Table of formation energy and volume per atom for crystals that contain niobium

Data: formation energy and volume per atom of 11 crystals that contain niobium, each value calculated in UPET with PET-OMat-S.

```
crystal,structure,formation energy (eV/atom),volume per atom (Å³)
Nb3Al,Immm,-0.1174,17.86
ScNbGe4,I422,-0.1620,19.28
Nb6AlGa,Pm-3,-0.1778,17.60
ScNbSi4,I4/mmm,-0.1923,17.68
HfNb2WSi4,Pm,-0.4757,15.62
NbAs2,C2/m,-0.4772,18.59
Nb4VC2N3,P-6m2,-0.7728,10.87
TaNb3CN3,Pmm2,-0.8486,11.13
Ta3Nb2VN6,Pm,-1.1663,10.66
TiNb3N4,Pmm2,-1.2267,10.63
TiNbN2,C2,-1.3570,10.34
```

The volume per atom ranges from 10.34 Å³ for TiNbN2 to 19.28 Å³ for ScNbGe4. A larger volume per atom generally goes with a higher formation energy. An exception: NbAs2, with a larger volume per atom than Nb6AlGa (18.59 Å³ against 17.60 Å³), has a formation energy of -0.4772 eV/atom, which is lower than the -0.1778 eV/atom of Nb6AlGa. Averaged over the 5 crystals that contain nitrogen, the volume per atom is 10.73 Å³. Averaged over the others, it is 17.77 Å³.

It should be kept in mind that these calculations do not decide whether all of the crystals can be made, and that some exist only on paper.